### Work function and surface energy for a set of films that contain tantalum

The table lists the work function and surface energy of 18 films that contain tantalum. All values were calculated with PBE in SIESTA.

| crystal | crystal structure | film | work function (eV) | surface energy (J/m²) |
|---|---|---|---|---|
| Ta2Ga3(100) | P4/m | 22.4 Å | 3.97 | 1.5 |
| Ta2Ni(101) | I4/mcm | 7.7 Å | 3.78 | 3.0 |
| Ta2AsP(010) | Imm2 | 6.8 Å | 4.50 | 2.5 |
| TaNbP2(010) | Cm | 5.0 Å | 4.39 | 2.8 |
| TiTaO4(010) | Cmmm | 6.8 Å | 3.88 | 0.5 |
| ZrTaC2(110) | P4/mmm | 4.6 Å | 2.97 | 1.7 |
| TiTa2W3(100) | P2/m | 8.4 Å | 3.43 | 3.3 |
| TaVP2(010) | Imm2 | 8.2 Å | 4.57 | 2.8 |
| TiTaRe2(110) | Heusler | 4.5 Å | 4.21 | 3.1 |
| Ta3B2(100) | P4/mbm | 9.3 Å | 3.64 | 3.5 |
| Ta2NbC3(10-10) | P-3m1 | 13.7 Å | 3.97 | 3.4 |
| Ta3Mo3N4(110) | P4mm | 4.3 Å | 3.08 | 2.0 |
| TaW(010) | Cmmm | 11.5 Å | 4.43 | 2.9 |
| TaSi2(110) | I4/mmm | 9.3 Å | 3.87 | 2.2 |
| TaAsP(001) | P2/m | 20.0 Å | 3.68 | 2.2 |
| TaCoSb(110) | half-Heusler | 10.5 Å | 4.13 | 1.1 |
| TaNb2N3(10-10) | R32 | 4.4 Å | 3.51 | 3.1 |
| TaN(11-20) | WC type | 8.7 Å | 4.10 | 3.2 |

At 3.5 J/m², the surface energy of Ta3B2(100) is the highest in the set. The surface energy of TiTaO4(010) is the lowest, at 0.5 J/m². The work function shows no clear trend with the surface energy.